Crystals of space group Cmmm that contain oxygen: density, lattice parameter c and band gap

The density, lattice parameter c and band gap of 9 crystals of space group Cmmm that contain oxygen were calculated with PW91, using VASP 6.6.1, and are collected in the table.

| crystal | density (g/cm³) | c (Å) | band gap (eV) |
|---|---|---|---|
| Re2MoO9 | 5.610 | 3.802 | 0.000 |
| MoTe2O9 | 4.582 | 3.823 | 0.237 |
| GeSnO4 | 6.308 | 3.091 | 0.608 |
| Cr2MoO9 | 3.476 | 3.707 | 0.000 |
| ZrSiO4 | 4.817 | 2.984 | 1.406 |
| W2MoO9 | 5.473 | 3.831 | 0.275 |
| MoS2O9 | 3.584 | 3.629 | 0.000 |
| SiGeO4 | 5.111 | 2.813 | 2.588 |
| SnSiO4 | 5.716 | 2.980 | 1.834 |

- For the 3 crystals that contain silicon, the mean band gap is 1.943 eV. The remaining crystals give 0.187 eV.
- Crystals with a larger lattice parameter c mostly have a smaller band gap.
- The tendency does not hold for W2MoO9 and Cr2MoO9. Although W2MoO9 has the larger lattice parameter c of the two (3.831 Å, 3.707 Å), its band gap of 0.275 eV is larger than the 0.000 eV of Cr2MoO9.

Bear in mind that PW91 usually overestimates volumes slightly, and the densities are correspondingly a little low.